Table of work function and density of states near the Fermi level for films with (10-10) faces

This table contains calculated work function and density of states near the Fermi level for 7 films with (10-10) faces. Method: optB86b-vdW. Code: VASP 6.6.1. The geometries were taken from a prior relaxation with PBE.

| crystal | crystal structure | film | work function (eV) | DOS within 0.2 eV of the Fermi level (states/eV per atom) |
|---|---|---|---|---|
| Ti2O(10-10) | CdI2 type | 12.9 Å | 3.8 | 1.053 |
| NbMnP2(10-10) | P-3m1 | 11.5 Å | 5.1 | 0.637 |
| Ti2CN(10-10) | R-3m | 5.2 Å | 4.2 | 0.673 |
| NiCu(10-10) | R-3m | 5.8 Å | 4.9 | 1.115 |
| LiZrTa(10-10) | P6_3/mmc | 16.5 Å | 3.6 | 0.960 |
| NbN(10-10) | NiAs type | 12.9 Å | 3.9 | 0.465 |
| In3Pd2(10-10) | P-3m1 | 12.0 Å | 4.5 | 0.392 |

Extremes of density of states near the Fermi level: maximum 1.115 states/eV per atom (NiCu(10-10)), minimum 0.392 states/eV per atom (In3Pd2(10-10)). Within this set, the work function gives no useful indication of the density of states near the Fermi level.